Calculated formation energy, density and volume per atom for crystals of space group I-42m

Calculations with MACE-MPA-0 in MACE were carried out for 17 crystals of space group I-42m, and the resulting formation energy, density and volume per atom are tabulated below. Values of the mean atomic mass derive from the formula rather than from the calculations.

| crystal | mean atomic mass (u) | formation energy (eV/atom) | density (g/cm³) | volume per atom (Å³) |
|---|---|---|---|---|
| Au2HgSnSe4 | 129 | -0.151 | 7.382 | 28.94 |
| AlCo2AgTe4 | 95 | -0.075 | 5.696 | 27.81 |
| Ca2AlAgTe4 | 91 | -0.858 | 3.927 | 38.35 |
| ZnIn2Se4 | 87 | -0.612 | 5.024 | 28.84 |
| Mg2AlCuTe4 | 81 | -0.617 | 4.308 | 31.30 |
| NaLaHf2O6 | 61 | -3.429 | 7.573 | 13.48 |
| BeCd3S4 | 59 | -0.718 | 4.379 | 22.49 |
| CaSn2PbO6 | 58 | -1.943 | 7.171 | 13.45 |
| Zr2InAgO6 | 50 | -2.366 | 6.164 | 13.50 |
| GeSn3O8 | 46 | -1.684 | 6.871 | 11.21 |
| SrCaNb2O6 | 41 | -2.895 | 5.196 | 13.09 |
| Li2CoSnS4 | 40 | -0.700 | 3.150 | 21.07 |
| Zr3GeO8 | 40 | -3.101 | 5.750 | 11.41 |
| CaHfAl2O6 | 37 | -3.194 | 6.109 | 10.02 |
| LaTi2O6 | 37 | -3.080 | 4.673 | 13.06 |
| SrAl2SnO6 | 36 | -2.548 | 5.509 | 10.74 |
| SrTiAl2O6 | 29 | -2.943 | 4.624 | 10.25 |

A tendency is seen for the formation energy to be higher in crystals whose volume per atom is larger. This does not hold for NaLaHf2O6 and SrAl2SnO6. The volume per atom of NaLaHf2O6 is larger, 13.48 Å³ against 10.74 Å³, while its formation energy is lower, -3.429 eV/atom against -2.548 eV/atom. Despite almost equal values of volume per atom, 11.21 Å³ for GeSn3O8 and 11.41 Å³ for Zr3GeO8, the formation energy is -1.684 eV/atom for the one and -3.101 eV/atom for the other.